Comparing mean nearest-neighbour distances across crystals of two elements

For 12 crystals of two elements, we compute the mean nearest-neighbour distances with PET-OMat-S, using UPET, and collect the results in the table below. The formula of each crystal fixes its mean atomic mass, so this column is not a result of the calculations.

| crystal | mean nearest-neighbour distance (Å) | mean atomic mass (u) |
|---|---|---|
| Co3Cu (Cmmm) | 2.4963 | 60.09 |
| ReB2 (R-3m) | 1.9103 | 69.28 |
| Mg3P2 (P-3m1) | 2.5947 | 26.97 |
| Ti2Sn (P6_3/mmc) | 2.7706 | 71.48 |
| AlCu2 (P4/nmm) | 2.4984 | 51.36 |
| Si3Sb4 (P31c) | 2.6320 | 81.61 |
| CoMo (R-3m) | 2.6479 | 77.44 |
| In3Ag5 (P-3m1) | 2.9675 | 110.48 |
| TiMo (P4/nmm) | 2.7188 | 71.91 |
| SiC5 (P3m1) | 1.5924 | 14.69 |
| Ga7Mo (Fm-3m) | 2.8540 | 73.00 |
| FeCo7 (P4/mmm) | 2.4782 | 58.55 |

Of all the crystals here, In3Ag5 shows the largest mean nearest-neighbour distance, at 2.9675 Å, while SiC5 shows the smallest mean nearest-neighbour distance, at 1.5924 Å. As a rule, the table shows a larger mean nearest-neighbour distance for crystals whose mean atomic mass is higher. Compared with Mg3P2, ReB2 goes against the trend. It has a higher mean atomic mass, 69.28 u instead of 26.97 u, and still its mean nearest-neighbour distance of 1.9103 Å is smaller than the 2.5947 Å of Mg3P2.